**The lattice parameter a and density of crystals of space group P2_13 compared**

Here we look at 6 crystals of space group P2_13. Their lattice parameter a and density, given in the table, come from calculations with vdW-DF-cx carried out in SIESTA.

| crystal | a (Å) | density (g/cm³) |
|---|---|---|
| RuSi | 4.723 | 8.144 |
| PtSi | 4.938 | 12.312 |
| CoSi | 4.420 | 6.696 |
| MoGe | 4.981 | 9.061 |
| CoGe | 4.604 | 8.956 |
| TaGe | 5.113 | 12.597 |

Broadly speaking, the crystals with a higher density are also those with a larger lattice parameter a, though the link is a tendency rather than a rule. A case that runs against it is PtSi, whose density of 12.312 g/cm³ exceeds the 9.061 g/cm³ of MoGe, while its lattice parameter a of 4.938 Å is smaller than the value for MoGe, 4.981 Å.